**Summary of lattice parameter a, band gap and density for crystals with the rock-salt structure**

For 19 crystals with the rock-salt structure, the lattice parameter a, band gap and density were calculated with revPBE+D3(BJ), using CP2K. The results are given in the table below. The mean atomic mass column follows from the chemical formula and does not depend on the calculations.

```
crystal   a (Å)  mean atomic mass (u)  band gap (eV)  density (g/cm³)
LaAs     6.1020                   107          0.000              6.3
AlP      4.9528                    29          0.000              3.2
LaTe     6.3850                   133          0.000              6.8
AlSb     5.6387                    74          0.000              5.5
CdS      5.4010                    72          0.320              6.1
GaN      4.2369                    42          0.541              7.3
BN       3.4681                    12          1.381              4.0
SrS      5.9838                    60          2.507              3.7
CaS      5.6307                    36          2.542              2.7
RbH      6.0135                    43          3.186              2.6
SrO      5.1889                    52          3.465              4.9
KH       5.6201                    20          3.684              1.5
CaO      4.8024                    28          3.761              3.4
NaI      6.3695                    75          3.989              3.9
RbI      7.3970                   106          4.104              3.5
RbBr     6.9760                    83          4.464              3.2
AlN      3.9983                    20          4.883              4.3
LiBr     5.3496                    43          5.417              3.8
LiCl     4.9972                    21          6.971              2.3
```

The lattice parameter a and the mean atomic mass mostly move in the same direction. A crystal with a larger lattice parameter a usually also has a higher mean atomic mass. Compare KH and GaN: the lattice parameter a is larger for KH (5.6201 Å as opposed to 4.2369 Å), yet the mean atomic mass of KH is lower, at 20 u against 42 u. A further exception appears for CaS and SrO. Although the lattice parameter a of CaS (5.6307 Å) is larger than that of SrO (5.1889 Å), the mean atomic mass of CaS, 36 u, is lower than the 52 u found for SrO. The lattice parameter a of LaTe (6.3850 Å) is close to that of NaI (6.3695 Å), but the mean atomic mass is clearly different, at 133 u against 75 u. The lattice parameter a ranges from 3.4681 Å for BN to 7.3970 Å for RbI. Taking the 3 crystals that contain nitrogen as one group, their mean lattice parameter a is 3.9011 Å. The remaining crystals have a mean of 5.8005 Å.